Films with (11-20) faces: electron affinity, minimum direct gap and ionisation energy

For this exercise I calculated the electron affinity, minimum direct gap and ionisation energy of 11 films with (11-20) faces with LDA, running GPAW 26.7.0, and collected the results in the table below. The crystal structures come from an earlier relaxation with PBE.

```
crystal	crystal structure	film	electron affinity (eV)	minimum direct gap (eV)	ionisation energy (eV)
GaInAsN(11-20)	R3m	7.4 Å	4.643	0.469	4.852
KNaCl2(11-20)	R-3m	8.5 Å	2.111	4.174	6.285
CdHg2S3(11-20)	P3m1	6.3 Å	4.906	1.029	5.935
GaAlN2(11-20)	P3m1	6.3 Å	4.009	2.171	6.180
ZnSiN2(11-20)	P3m1	7.7 Å	4.470	1.074	5.543
Sb(11-20)	R-3m	6.6 Å	4.438	0.482	4.774
BN(11-20)	wurtzite	8.9 Å	3.232	4.134	6.940
BeCdHgTe3(11-20)	P3m1	8.9 Å	4.299	1.163	5.462
Al2O3(11-20)	R-3	9.7 Å	4.171	3.566	7.737
AlGaSbAs(11-20)	R3m	10.6 Å	4.537	0.783	5.067
SiGe4Sn(11-20)	P3m1	4.1 Å, H-capped	3.265	2.015	4.991
```

I see a tendency for electron affinity and minimum direct gap to move in opposite directions, with some exceptions. There are exceptions, such as CdHg2S3(11-20) and Sb(11-20): CdHg2S3(11-20) has the larger electron affinity (4.906 eV against 4.438 eV), yet its minimum direct gap is larger (1.029 eV against 0.482 eV).